For 11 crystals of space group I4_1/amd I calculated the effective hole mass and formation energy with PBEsol, using GPAW, and collected the results in the table below. The mean atomic mass column needs no calculation at all, since the formula fixes it.

```
crystal  hole mass (mₑ)  mean atomic mass (u)  formation energy (eV/atom)
NbBS4              0.93                 38.66                      -0.656
ZrSiSe4            0.84                 72.53                      -0.765
HfTiSe4            0.80                 90.37                      -0.907
SrAg2O2            0.47                 67.07                      -1.158
SrCu2O2            0.68                 49.34                      -1.375
NaReO4             2.86                 45.53                      -1.820
YAsO4              2.81                 37.97                      -2.430
NbBO4              1.80                 27.95                      -2.691
TaBO4              1.81                 42.63                      -2.781
LuVO4              6.88                 48.32                      -2.991
LuPO4              2.99                 44.99                      -3.031
```

As a rough rule, crystals with a higher formation energy here tend to have a smaller effective hole mass, though not in every case. NbBS4 and SrAg2O2 go against the trend. The formation energy is higher for NbBS4 (-0.656 eV/atom versus -1.158 eV/atom), but the effective hole mass of NbBS4 (0.93 mₑ) is larger than that of SrAg2O2 (0.47 mₑ). ZrSiSe4 and SrCu2O2 are also an exception. The formation energy of ZrSiSe4 (-0.765 eV/atom) is higher than that of SrCu2O2 (-1.375 eV/atom), and still the effective hole mass of ZrSiSe4 (0.84 mₑ) is larger than the 0.68 mₑ of SrCu2O2. Averaged over the 8 crystals that contain oxygen, the effective hole mass comes to 2.54 mₑ, compared with 0.86 mₑ for the remaining ones.